Computed elastic constant C33, elastic constant C11 and maximum zone-centre phonon frequency without LO shift for crystals of space group R3m

All values in the table were calculated with PBE using CP2K. They cover the elastic constant C33, elastic constant C11 and maximum zone-centre phonon frequency without LO shift of 9 crystals of space group R3m.

| crystal | C33 (GPa) | C11 (GPa) | max. phonon at Γ, no LO shift (cm⁻¹) |
|---|---|---|---|
| Si4SnC5 | 471 | 412.93 | 905.8 |
| ZnSiN2 | 338 | 310.78 | 985.0 |
| ZnGeN2 | 286 | 252.40 | 723.9 |
| YAlO3 | 282 | 239.30 | 663.2 |
| YGaN2 | 250 | 176.11 | 621.0 |
| Al4AsP2N | 193 | 126.58 | 662.4 |
| AlBSbAs | 178 | 153.54 | 585.9 |
| Al2SbAs | 114 | 104.43 | 344.9 |
| HgPbTeSe | 35 | 35.91 | 137.4 |

ZnSiN2 has the highest maximum zone-centre phonon frequency without LO shift in the table (985.0 cm⁻¹), and HgPbTeSe has the lowest maximum zone-centre phonon frequency without LO shift (137.4 cm⁻¹). Across the table, maximum zone-centre phonon frequency without LO shift and elastic constant C33 largely rise together.

Compare ZnSiN2 and Si4SnC5: maximum zone-centre phonon frequency without LO shift 985.0 cm⁻¹ and 905.8 cm⁻¹, elastic constant C33 338 GPa and 471 GPa. Despite the higher maximum zone-centre phonon frequency without LO shift, ZnSiN2 has the lower elastic constant C33. Of the entries, 4 contain nitrogen. Their mean maximum zone-centre phonon frequency without LO shift is 748.1 cm⁻¹, compared with 527.4 cm⁻¹ for the remainder.